Calculated net spin moment per atom, formation energy and volume per atom of crystals that contain gallium

For 9 crystals that contain gallium, the net spin moment per atom, formation energy and volume per atom were calculated with PBEsol in VASP 6.6.1. The results are given in the following table.

```
crystal              net moment per atom (μB)  formation energy (eV/atom)  volume per atom (Å³)
La2TiGaO6 (R-3)                         0.100                     −3.0484                 11.92
GaCo2Re (Heusler)                       0.903                      0.0712                 12.23
GaFeP2O6 (R3m)                          0.500                     −1.5531                 12.64
GdGaO3 (C2/m)                           1.400                     −2.6354                 12.66
V2Mn3Ga2Co (R3m)                        0.232                     −0.3062                 11.58
GaNiO3 (R-3)                            0.001                     −1.3178                  9.35
Mn2GaCo4Si (P4/nmm)                     1.126                     −0.3792                 10.95
V3Ga (Pm-3n)                            0.045                     −0.2045                 13.18
GaNiPt6 (P4/mmm)                        0.000                     −0.2317                 14.35
```

The net spin moment per atom and the formation energy of these crystals do not appear to be related in any clear way. Of the crystals in the table, GdGaO3 has the largest net spin moment per atom, at 1.400 μB, and GaNiPt6 has the smallest, at 0.000 μB.

These results do not indicate whether each crystal can actually be made, and some of the crystals exist only on paper.